Calculations with r2SCAN+rVV10 in VASP 6.6.1 were carried out for 16 crystals of two elements. The resulting density and density of states near the Fermi level are summarized in the table. Unlike the other quantities, the mean atomic mass was not calculated but derived from the formula.

| crystal | structure | mean atomic mass (u) | density (g/cm³) | DOS within 0.2 eV of the Fermi level (states/eV per atom) |
|---|---|---|---|---|
| GaBi | zinc blende | 139.4 | 7.28 | 0.1 |
| ZrSe | WC type | 85.1 | 7.07 | 0.1 |
| LaB6 | Pm-3m | 29.1 | 4.74 | 0.1 |
| RuB2 | Pmmn | 40.9 | 7.59 | 0.2 |
| MoC | WC type | 54.0 | 8.69 | 0.2 |
| ZrTe3 | P2_1/m | 118.5 | 6.65 | 0.3 |
| InAu | rock salt | 155.9 | 11.47 | 0.3 |
| NbSi2 | P6_222 | 49.7 | 5.70 | 0.3 |
| NbC | rock salt | 52.5 | 7.64 | 0.4 |
| HS | zinc blende | 16.5 | 2.61 | 0.5 |
| WMo2 | CdI2 type | 125.2 | 13.30 | 0.5 |
| SnPb | rock salt | 163.0 | 8.89 | 0.6 |
| FeNi | P4/mmm | 57.3 | 8.61 | 0.6 |
| AlW3 | P2/m | 144.6 | 15.61 | 0.6 |
| NbS2 | P6_3/mmc | 52.3 | 4.41 | 0.9 |
| NbSe2 | P6_3/mmc | 83.6 | 6.17 | 0.9 |

The density is highest for AlW3 (15.61 g/cm³) and lowest for HS (2.61 g/cm³). In most cases, the mean atomic mass is higher where the density is higher. An exception to this tendency is provided by RuB2 and NbSe2: RuB2 has the higher density of the two (7.59 g/cm³ against 6.17 g/cm³), yet its mean atomic mass (40.9 u) is lower than that of NbSe2 (83.6 u). The lower density of NbSe2 compared with RuB2 is due to its larger volume per atom, 22.49 Å³ against 8.94 Å³. This outweighs the heavier atoms of NbSe2.